**Density, band gap and maximum zone-centre phonon frequency without LO shift for a set of crystals of space group R-3m that contain oxygen**

Below are 8 crystals of space group R-3m that contain oxygen with their density, band gap and maximum zone-centre phonon frequency without LO shift. The values come from PBE calculations run in VASP 6.6.1. The mean atomic mass comes from the formula alone, not from the calculations.

| crystal | density (g/cm³) | band gap (eV) | mean atomic mass (u) | max. phonon at Γ, no LO shift (cm⁻¹) |
|---|---|---|---|---|
| LuTlO2 | 10.2 | 1.089 | 102.8 | 461 |
| LuAgO2 | 9.2 | 0.731 | 78.7 | 466 |
| InAg3O2 | 6.5 | 0.000 | 78.4 | 464 |
| MgZn4O5 | 6.0 | 1.204 | 36.6 | 568 |
| ZnGeO2 | 5.9 | 0.464 | 42.5 | 431 |
| LaCuO2 | 5.3 | 2.537 | 58.6 | 621 |
| Li6AgBiO6 | 5.0 | 0.621 | 32.5 | 579 |
| Mg3ZnSi2O8 | 3.9 | 3.521 | 23.0 | 793 |

At one end of the band gap column stands Mg3ZnSi2O8 with 3.521 eV. At the other end stands InAg3O2 with 0.000 eV. As a rule here, the band gap is larger in crystals whose maximum zone-centre phonon frequency without LO shift is higher. Not every crystal fits. Li6AgBiO6 has the higher maximum zone-centre phonon frequency without LO shift (579 cm⁻¹, against 461 cm⁻¹ for LuTlO2) but the smaller band gap (0.621 eV, against 1.089 eV). Splitting the table helps here. The 3 crystals that contain silver have a mean band gap of 0.451 eV, the others one of 1.763 eV.

With PBE, calculated band gaps tend to come out smaller than measured values.